**Volume per atom and density of crystals that contain silicon**

We start with a table of 8 crystals that contain silicon. Its columns show the volume per atom and density, each calculated with Quantum ESPRESSO at the PW91 level.

| crystal | structure | volume per atom (Å³) | density (g/cm³) |
|---|---|---|---|
| CaIn2Si2 | P4mm | 28.4 | 3.8 |
| SiC | rock salt | 8.4 | 4.0 |
| SiO2 | P4_2/mnm | 8.0 | 4.1 |
| BaIn2Si2 | P4mm | 32.4 | 4.3 |
| RuSi2 | fluorite | 15.3 | 5.7 |
| SnSiO4 | Cmmm | 10.2 | 5.7 |
| WSi2 | I4/mmm | 13.7 | 9.7 |
| PtSi | P2_13 | 15.3 | 12.1 |

- The highest density in this table is that of PtSi, 12.1 g/cm³, while the lowest is that of CaIn2Si2, 3.8 g/cm³.
- For these crystals, the density and the volume per atom do not appear to be related in any clear way.
- Density is simply mean atomic mass over volume per atom. Taking the mass in u and the volume in Å³, a factor of 1.6605 turns this into g/cm³.

Measured volumes are usually slightly smaller than those from PW91, so its densities tend to be slightly too low.